## Volume per atom, density and formation energy of crystals of space group P-6

Calculated data: volume per atom, density and formation energy of 9 crystals of space group P-6. Method: LDA. Program: VASP. Unlike the other columns, the mean atomic mass is derived from the formula.

| crystal | mean atomic mass (u) | volume per atom (Å³) | density (g/cm³) | formation energy (eV/atom) |
|---|---|---|---|---|
| TaVN2 | 65 | 10.15 | 10.63 | −1.488 |
| Nb5VN6 | 50 | 10.70 | 7.75 | −1.517 |
| TaNb4VN6 | 57 | 10.70 | 8.89 | −1.517 |
| Ta5VN6 | 87 | 10.74 | 13.40 | −1.520 |
| Ta2NbN3 | 83 | 11.09 | 12.40 | −1.568 |
| V3Al3N8 | 25 | 12.17 | 3.37 | −1.147 |
| Sc2Ru2AsP | 66 | 14.95 | 7.37 | −1.123 |
| Zr2Ru2AsP | 82 | 15.31 | 8.87 | −1.054 |
| Hf3Ru3BiP2 | 123 | 15.98 | 12.81 | −0.767 |

The density of Ta5VN6 is 13.40 g/cm³, the highest here. The density of V3Al3N8 is 3.37 g/cm³, the lowest here. A higher density mostly goes with a higher mean atomic mass in this table. An example that breaks the trend is TaVN2, whose density of 10.63 g/cm³ is higher than the 8.87 g/cm³ of Zr2Ru2AsP, but whose mean atomic mass of 65 u is lower than the 82 u of Zr2Ru2AsP. Why is Zr2Ru2AsP less dense than TaVN2 with heavier atoms? Its atoms take up more room, 15.31 Å³ per atom against 10.15 Å³. Split the table by whether the crystals contain tantalum. The 4 that do have a mean density of 11.33 g/cm³. The others average 8.03 g/cm³.